## Crystals that contain germanium and their calculated effective electron mass, longitudinal speed of sound, Young's modulus and Debye temperature

Gathered in the table are 13 crystals that contain germanium, together with their effective electron mass, longitudinal speed of sound, Young's modulus and Debye temperature as calculated with VASP using PBEsol.

\begin{tabular}{lrrrrr}
\hline
crystal & structure & electron mass (mₑ) & longitudinal speed of sound (km/s) & Young's modulus (GPa) & elastic Debye temperature (K) \\
\hline
HfGeO4 & P2\_1/c & 0.422 & 6.820 & 289.07 & 560.73 \\
SiGe2SnO8 & Pm & 0.256 & 8.222 & 326.91 & 720.42 \\
SiGe6O8 & F-43m & 0.555 & 4.160 & 58.06 & 310.63 \\
HfSi2GeO8 & C222 & 0.543 & 7.269 & 194.30 & 541.17 \\
GeSnS2 & Pm & 0.196 & 4.007 & 65.97 & 273.83 \\
Cs2Ge2Br3Cl3 & Cm & 0.139 & 2.707 & 24.41 & 164.49 \\
SiGeSn2O8 & Pmmm & 0.220 & 7.623 & 271.82 & 628.19 \\
Ge3N4 & Fd-3m & 0.392 & 8.388 & 407.34 & 776.54 \\
ScInSiGeO7 & P1 & 0.431 & 6.878 & 146.78 & 502.08 \\
ZnGeO2 & Pm & 0.433 & 3.310 & 44.88 & 258.91 \\
LiGeBS4 & I-4 & 1.035 & 5.171 & 57.88 & 356.76 \\
SiGe3N4O2 & P1 & 0.375 & 6.586 & 162.35 & 559.28 \\
V4Co4SiGe3 & P-43m & 0.376 & 6.821 & 255.39 & 522.76 \\
\hline
\end{tabular}

Of the crystals in the table, LiGeBS4 has the largest effective electron mass, at 1.035 mₑ, while Cs2Ge2Br3Cl3 has the smallest, at 0.139 mₑ. The effective electron masses do not follow the Young's moduli in any recognisable way across these crystals.